Below you'll find lattice parameter b and density for 11 crystals of space group P2_1/m that contain silicon. These are calculated values (PBEsol, run in GPAW).

| crystal | b (Å) | density (g/cm³) |
|---|---|---|
| CoPt3Si4 | 3.520 | 11.18 |
| Co2SiGe | 3.002 | 7.52 |
| PdPt3Si4 | 3.568 | 11.22 |
| TiNbSi4 | 3.575 | 4.88 |
| Pt4Si3Ge | 3.617 | 12.74 |
| Si2GeP4 | 3.715 | 2.74 |
| Ru2SiGe | 2.981 | 9.03 |
| VCo2PtSi2 | 3.652 | 9.64 |
| TiPdSi2 | 3.513 | 5.93 |
| HfNiSiGe | 3.673 | 8.65 |
| NiPdSi2 | 3.394 | 6.91 |

The highest density here belongs to Pt4Si3Ge, at 12.74 g/cm³. The lowest density belongs to Si2GeP4, at 2.74 g/cm³. The lattice parameter b and the density don't appear to be related in any obvious way here.

Averaged over the 4 crystals that contain platinum, the density is 11.20 g/cm³, compared with 6.52 g/cm³ for the others. With 3.520 Å and 3.513 Å, CoPt3Si4 and TiPdSi2 are almost level in lattice parameter b. Their density is another matter: 11.18 g/cm³ against 5.93 g/cm³.